## Calculated mean nearest-neighbour distance, layer spacing and interlayer binding energy for sheets that contain sulfur

Listed below are 9 sheets that contain sulfur together with their mean nearest-neighbour distance, layer spacing and interlayer binding energy. The values come from rev-vdW-DF2 calculations performed in VASP 6.6.1.

| crystal | form | mean nearest-neighbour distance (Å) | layer spacing (Å) | binding energy of the two layers (J/m²) |
|---|---|---|---|---|
| GaInS2 | parallel, S over S | 2.4491 | 8.6347 | 0.1600 |
| GeBiSbS4 | turned 180°, S over a deeper S | 2.6787 | 12.8401 | 0.3263 |
| GaS | parallel, S over S | 2.3470 | 8.3731 | 0.1650 |
| GeSb2S4 | parallel, S over a deeper S | 2.6580 | 12.7127 | 0.3255 |
| NbS2 | parallel, S over S | 2.4757 | 6.4974 | 0.2756 |
| GeSb2Te3S | parallel, Te over Sb | 2.9104 | 13.8723 | 0.3110 |
| MgSiS3 | parallel, S over Si | 2.3752 | 9.0150 | 0.4293 |
| Ge2Sb2S5 | parallel, S over Sb | 2.6866 | 15.6918 | 0.2860 |
| TaS2 | parallel, S over Ta | 2.4741 | 6.0458 | 0.3820 |

The largest layer spacing in the table belongs to Ge2Sb2S5 (15.6918 Å), and the smallest to TaS2 (6.0458 Å). There is a general tendency for the mean nearest-neighbour distance to increase along with the layer spacing, with some departures from it. The trend does not hold for MgSiS3 and NbS2. Although the layer spacing of MgSiS3 is larger (9.0150 Å compared with 6.4974 Å), its mean nearest-neighbour distance of 2.3752 Å is smaller than the 2.4757 Å of NbS2. Averaged over the 4 crystals that contain germanium, the layer spacing is 13.7792 Å. The remaining crystals average 7.7132 Å.